This table holds formation energy, mean nearest-neighbour distance and density of states near the Fermi level of 17 crystals of four elements, all worked out by calculation in CP2K 2026.2 with PBE.

| crystal | formation energy (eV/atom) | mean nearest-neighbour distance (Å) | DOS within 0.2 eV of the Fermi level (states/eV per atom) |
|---|---|---|---|
| Cd3Pb3B2C2 (P-6m2) | 1.176 | 2.447 | 0.433 |
| Ta2Si3Ge3C2 (R3m) | 0.333 | 2.194 | 0.503 |
| NbCrSiC (Pmm2) | −0.005 | 2.222 | 0.715 |
| Ga3AsPN (P3m1) | −0.191 | 2.218 | 0.096 |
| Cr2WMoN2 (P4mm) | −0.252 | 2.051 | 0.510 |
| ZrTaSiGe (Pmn2_1) | −0.341 | 2.655 | 0.441 |
| Ti2MoSi5Ge (Cm) | −0.354 | 2.640 | 0.443 |
| PdRu3Si3Ge (Pm) | −0.457 | 2.453 | 0.514 |
| Lu2CoPtC2 (Pmmm) | −0.458 | 2.068 | 0.489 |
| Zr2TiNbSi4 (Pmmm) | −0.480 | 2.640 | 0.529 |
| Ti3TaSi3Ge (Pm) | −0.625 | 2.504 | 0.551 |
| Al3NiRhIr (P4mm) | −0.862 | 2.561 | 0.442 |
| Ti4Al2CN (P-3m1) | −0.987 | 2.284 | 0.454 |
| CsGaRu2O6 (P4/mmm) | −1.050 | 1.989 | 0.326 |
| ZrRuPb2O6 (Pmm2) | −1.640 | 2.115 | 0.280 |
| Sc2NbPbO6 (R32) | −2.478 | 2.030 | 0.563 |
| BaSrTa2O6 (Fm-3m) | −2.931 | 2.210 | 0.227 |

The mean nearest-neighbour distance and the formation energy show no obvious connection here. Ta2Si3Ge3C2 (2.194 Å) and BaSrTa2O6 (2.210 Å) are close in mean nearest-neighbour distance, yet their formation energy values, 0.333 eV/atom and −2.931 eV/atom, differ clearly. ZrTaSiGe has the largest mean nearest-neighbour distance in the table, at 2.655 Å, and CsGaRu2O6 the smallest, at 1.989 Å.